## Crystals of three elements: computed shear modulus, elastic constant C13 and Poisson's ratio

We calculated shear modulus, elastic constant C13 and Poisson's ratio for 10 crystals of three elements with MACE-MPA-0 in MACE 0.3.16, and the results are collected in the table below.

```
crystal    structure  shear modulus (GPa)  C13 (GPa)  Poisson's ratio
K5Sr2P3         Fmmm                 12.9       11.0            0.246
SrMgTe2       P4/mmm                 23.4       15.9            0.241
In4As3P          R3m                 22.3       34.9            0.326
Ge3Sn3P8        R-3m                 16.9       50.4            0.386
Ni3Ag3Sn2       P4mm                 28.5       73.7            0.354
Ni2SbAs        P-6m2                 49.3       73.9            0.316
YScO3            R-3                 69.4       90.9            0.300
ScAl3O6        P-3m1                101.4      122.1            0.279
Ti6NO2         P-31m                 99.1      127.9            0.275
TaNbB2          R-3m                191.7      193.8            0.228
```

TaNbB2 comes out on top for shear modulus with 191.7 GPa, while K5Sr2P3 sits at the bottom with 12.9 GPa. Sorting by shear modulus mostly sorts by elastic constant C13 as well: crystals with a higher shear modulus generally show a higher elastic constant C13. The trend breaks for SrMgTe2 and Ge3Sn3P8. With 23.4 GPa against 16.9 GPa, the shear modulus of SrMgTe2 is higher, while its elastic constant C13 of 15.9 GPa is lower than the 50.4 GPa of Ge3Sn3P8. Averaged over the 3 crystals that contain phosphorus, the shear modulus is 17.4 GPa. The others average 80.4 GPa.